The defect formation energy, maximum shift of a host atom and outward shift of the neighbours of 8 phosphorus vacancies have been calculated with MACE-MPA-0, using MACE. The results are collected in the following table.

```
crystal  crystal structure                                                                             defect  defect formation energy (eV)  max. shift of a host atom (Å)  mean outward shift of neighbours (Å)
GaInP2                R-3m                                                        P vacancy, cell of 27 atoms                         −0.21                          0.258                                  0.21
Sr3P4                 Fdd2                                          P vacancy (8-fold site), cell of 27 atoms                          1.00                          0.137                                  0.01
InP            zinc blende                                                        P vacancy, cell of 31 atoms                          1.44                          0.403                                 −0.40
AlInP2               P-4m2  P vacancy (next to 4 In), −1% biaxial strain in the (001) plane, cell of 31 atoms                          1.58                          0.366                                 −0.37
Ga4AsP3               Amm2                                          P vacancy (site 2 of 2), cell of 31 atoms                          2.76                          0.507                                 −0.35
Ga4InP5                R3m                                          P vacancy (site 3 of 5), cell of 29 atoms                          2.83                          0.516                                 −0.34
AlGa3P4               P3m1                                          P vacancy (site 3 of 4), cell of 31 atoms                          2.92                          0.308                                 −0.28
B6P                   R-3m                                                        P vacancy, cell of 27 atoms                          4.03                          0.081                                  0.08
```

The largest outward shift of the neighbours in the table is found for the P vacancy in GaInP2 (0.21 Å), the smallest for the P vacancy in InP (−0.40 Å). A tendency is seen for the maximum shift of a host atom to fall as the outward shift of the neighbours rises: a larger outward shift of the neighbours mostly goes with a smaller maximum shift of a host atom. Against the trend, a larger outward shift of the neighbours is found for the P vacancy in Ga4InP5 than for the P vacancy in InP (−0.34 Å and −0.40 Å), whereas the maximum shift of a host atom of the P vacancy in Ga4InP5 is larger: 0.516 Å, compared with 0.403 Å.

The defects are taken as neutral, and their energies refer to atoms exchanged with the pure elements.